# Crystals of space group Pm that contain nitrogen: band gap and mean nearest-neighbour distance

The table lists band gap and mean nearest-neighbour distance for 13 crystals of space group Pm that contain nitrogen. All values were calculated with PBEsol in the unnamed plane-wave code.

\begin{tabular}{lrr}
\hline
crystal & band gap (eV) & mean nearest-neighbour distance (Å) \\
\hline
Si3Ge3N8 & 3.23 & 1.762 \\
TiSi2Ge3N8 & 2.13 & 1.785 \\
HfSi2Ge3N8 & 2.34 & 1.793 \\
ZrSi2Ge3N8 & 2.26 & 1.794 \\
SiGeSnN4 & 1.69 & 1.820 \\
Ge3Sn3N8 & 0.70 & 1.894 \\
HfVN2F2 & 0.00 & 1.970 \\
Al2Ga4SbN5 & 0.00 & 1.977 \\
Nb2Cr3Mo3N8 & 0.00 & 2.059 \\
TiTa2CN2 & 0.00 & 2.080 \\
Al4Ga2In2As5N3 & 0.00 & 2.131 \\
YScAl2In2N6 & 1.57 & 2.179 \\
Al2Ga4Sb3N3 & 0.00 & 2.182 \\
\hline
\end{tabular}

A tendency is seen: as the band gap rises, the mean nearest-neighbour distance mostly falls. The trend is not followed by YScAl2In2N6 and HfVN2F2. The band gap of YScAl2In2N6 is larger (1.57 eV, against 0.00 eV for HfVN2F2), while the mean nearest-neighbour distance of YScAl2In2N6, at 2.179 Å, is larger than the 1.970 Å of HfVN2F2. A steady rise in band gap is seen as one element moves down its group: TiSi2Ge3N8 2.13 eV, ZrSi2Ge3N8 2.26 eV, HfSi2Ge3N8 2.34 eV. Calculated band gaps at the PBEsol level are usually lower than measured ones.